# Computed maximum gap near the Fermi level and change in volume per atom of selected point defects in crystals that contain chlorine

Here we collect calculated maximum gap near the Fermi level and change in volume per atom for 8 point defects in crystals that contain chlorine. The calculations used r2SCAN+rVV10 and were run in the unnamed plane-wave code.

<table>
<tr><th>crystal</th><th>crystal structure</th><th>defect</th><th>max. gap near the Fermi level (eV)</th><th>change in volume (%)</th></tr>
<tr><td>NiIClO8</td><td>R3</td><td>N-doped, cell of 33 atoms</td><td>1.198</td><td>0.33</td></tr>
<tr><td>Hg3Bi2S2Cl8</td><td>C2/m</td><td>25% Pb</td><td>3.044</td><td>-0.32</td></tr>
<tr><td>SrCl2</td><td>fluorite</td><td>Na-doped, cell of 48 atoms</td><td>5.772</td><td>-0.42</td></tr>
<tr><td>Cs2SnCl6</td><td>Fm-3m</td><td>Cr-doped, cell of 36 atoms</td><td>2.789</td><td>-1.55</td></tr>
<tr><td>CuHClF</td><td>R3m</td><td>Zn-doped, −1% biaxial strain in the (0001) plane, cell of 32 atoms</td><td>1.225</td><td>0.05</td></tr>
<tr><td>Sn2AsPCl2</td><td>Pm</td><td>25% S</td><td>1.595</td><td>0.48</td></tr>
<tr><td>LiCl</td><td>Immm</td><td>Cd-doped, +1.5% biaxial strain in the (110) plane, cell of 54 atoms</td><td>4.176</td><td>1.58</td></tr>
<tr><td>K2BrClO6</td><td>R3m</td><td>Se-doped, cell of 40 atoms</td><td>3.214</td><td>0.41</td></tr>
</table>

We see no clear trend connecting the maximum gap near the Fermi level to the change in volume per atom here. Na-doped SrCl2 has the largest maximum gap near the Fermi level in the table (5.772 eV), and N-doped NiIClO8 the smallest (1.198 eV).